The mean nearest-neighbour distance and density were calculated for 14 crystals of space group Imma. The method is PBE. The program is VASP 6.6.1. The mean atomic mass is not a calculated result. It follows from the formula.

| crystal | mean nearest-neighbour distance (Å) | density (g/cm³) | mean atomic mass (u) |
|---|---|---|---|
| MgV2O4 | 1.941 | 4.2 | 27 |
| SiO2 | 1.617 | 1.7 | 20 |
| Mg2NbO4 | 2.006 | 4.2 | 29 |
| BaYO3 | 2.332 | 5.3 | 55 |
| Sn | 3.075 | 6.9 | 119 |
| InGaZnO4 | 2.051 | 6.2 | 45 |
| SrZrO3 | 2.193 | 5.3 | 45 |
| TiBrCl | 2.754 | 4.0 | 54 |
| CaMgO2 | 2.252 | 3.3 | 24 |
| Li2NiP2O7 | 1.643 | 2.8 | 21 |
| Nb2CN | 2.195 | 8.0 | 53 |
| Pb2TeS | 3.013 | 7.6 | 144 |
| PdGeO2 | 2.055 | 6.4 | 53 |
| AgBiI4 | 3.068 | 5.4 | 137 |

Crystals with a higher mean atomic mass mostly have a larger mean nearest-neighbour distance. Compare InGaZnO4 and CaMgO2. InGaZnO4 has a higher mean atomic mass, 45 u against 24 u. Yet its mean nearest-neighbour distance is smaller, 2.051 Å against 2.252 Å.